### Densities of states near the Fermi level across crystals of space group Pmmm

In this section we look at 12 crystals of space group Pmmm, whose densities of states near the Fermi level were calculated with r2SCAN in GPAW and are given in the table below. All crystal structures had first been relaxed with PBE, and the calculations were then carried out on those structures. The column for the mean atomic mass requires no calculation, as it is given by the formula of each crystal.

```
crystal     DOS within 0.2 eV of the Fermi level (states/eV per atom)  mean atomic mass (u)
Ta2AgAu                                                          0.68                   167
AlCuAgPt                                                         0.36                    98
Al3GaAu2                                                         0.36                    91
Hf2VWSi4                                                         0.64                    88
Hf2VMoSi4                                                        0.72                    77
Al4NiCu2Ag                                                       0.20                    50
Ti2AlGa                                                          0.74                    48
Al3GaCu2                                                         0.30                    46
CaLiAlAs2                                                        0.45                    45
Ti3VSi4                                                          0.58                    38
ZrTi2VC4                                                         0.29                    36
CaLiAlP2                                                         0.49                    27
```

Of the crystals in the table, Ti2AlGa has the highest density of states near the Fermi level, 0.74 states/eV per atom, and Al4NiCu2Ag the lowest, 0.20 states/eV per atom. For these crystals, knowing the density of states near the Fermi level tells us little about the mean atomic mass, since the two are not clearly related here. If we separate out the 3 crystals that contain copper, their mean density of states near the Fermi level comes to 0.29 states/eV per atom, compared with 0.55 states/eV per atom for the others.